Crystals of the NiAs type and their lattice parameter c, volume per atom and Fermi velocity

The calculations used PBE in Quantum ESPRESSO 7.5 and cover 6 crystals of the NiAs type. For each, the table gives the lattice parameter c, volume per atom and Fermi velocity.

```
crystal,c (Å),volume per atom (Å³),mean Fermi velocity (×10⁵ m/s)
NbS,6.6989,16.0,2.87
AlP,5.7788,16.2,5.85
GaP,6.1414,17.3,7.29
ZnAu,5.4626,19.2,10.53
InP,6.6082,21.6,6.51
ScTe,6.9660,25.7,3.30
```

Of all crystals listed, ZnAu has the highest Fermi velocity (10.53 ×10⁵ m/s), while NbS has the lowest Fermi velocity (2.87 ×10⁵ m/s). There is a tendency for the lattice parameter c to be smaller where the Fermi velocity is higher. GaP and AlP run against this tendency. GaP has the higher Fermi velocity of the two (7.29 ×10⁵ m/s against 5.85 ×10⁵ m/s), yet its lattice parameter c is larger (6.1414 Å against 5.7788 Å). Moving one element down its group gives the series AlP 5.85 ×10⁵ m/s, GaP 7.29 ×10⁵ m/s, InP 6.51 ×10⁵ m/s, and the Fermi velocity shows no steady trend.